For each of 7 films that contain cobalt, the table gives the work function and density of states near the Fermi level as calculated with optB88-vdW in SIESTA. Before the calculations, the structures were relaxed using LDA.

```
crystal          crystal structure                    film  work function (eV)  DOS within 0.2 eV of the Fermi level (states/eV per atom)
CoNiSiGe(110)                 P4mm                   6.6 Å               4.686                                                       0.65
FeCo2Pt3(11-20)                  –  8 Å, Fe at the surface               4.685                                                       1.13
CoAg(11-20)                WC type                   9.2 Å               4.273                                                       1.16
CoPt(11-20)                      –  8 Å, Co at the surface               4.771                                                       1.26
Co2NiPt3(11-20)                  –  8 Å, Ni at the surface               4.787                                                       1.39
Co2Pt3Ir(11-20)                  –  8 Å, Ir at the surface               5.009                                                       1.39
CoRh(100)                     Pmmn                   7.8 Å               4.406                                                       1.72
```

Of all the entries, CoRh(100) has the highest density of states near the Fermi level, at 1.72 states/eV per atom. The lowest density of states near the Fermi level, 0.65 states/eV per atom, is found for CoNiSiGe(110). Sorting by density of states near the Fermi level does not bring the work function into any clear order.